### Calculated mean nearest-neighbour distance and formation energy of crystals of three elements

The mean nearest-neighbour distance and formation energy in this table were calculated for 9 crystals of three elements with LDA. The calculations were run in CP2K. The mean atomic mass is included for comparison. It follows from the formula and was not calculated.

\begin{tabular}{lrrr}
\hline
crystal & mean atomic mass (u) & mean nearest-neighbour distance (Å) & formation energy (eV/atom) \\
\hline
GaInAs2 (Cm) & 83.60 & 2.4768 & -0.25 \\
AlBP2 (Amm2) & 24.93 & 1.9759 & 0.18 \\
GaIn2Te3 (C2/m) & 113.69 & 2.9791 & -0.29 \\
Si3Ge11Sn2 (Pm) & 70.04 & 2.4174 & 0.06 \\
Zn5CdSb4 (P-42m) & 92.64 & 2.6812 & 0.20 \\
Cs4Cl3F (Pm-3m) & 82.12 & 3.3106 & -2.27 \\
Bi2TeSe2 (I-4m2) & 140.70 & 2.8583 & 0.05 \\
Si4Ge7Sn (Cm) & 61.62 & 2.3855 & 0.06 \\
Ti4CN3 (C2/m) & 30.69 & 2.0884 & -1.96 \\
\hline
\end{tabular}

Among these crystals, Cs4Cl3F has the largest mean nearest-neighbour distance, at 3.3106 Å, and AlBP2 the smallest, at 1.9759 Å. Taken as a whole, the table shows a tendency for the mean atomic mass to be higher in crystals whose mean nearest-neighbour distance is larger. Not every pair follows the pattern. For Cs4Cl3F and Zn5CdSb4, the mean nearest-neighbour distances are 3.3106 Å and 2.6812 Å, so Cs4Cl3F has the larger mean nearest-neighbour distance, yet the mean atomic masses are 82.12 u and 92.64 u, and the mean atomic mass of Cs4Cl3F is the lower one.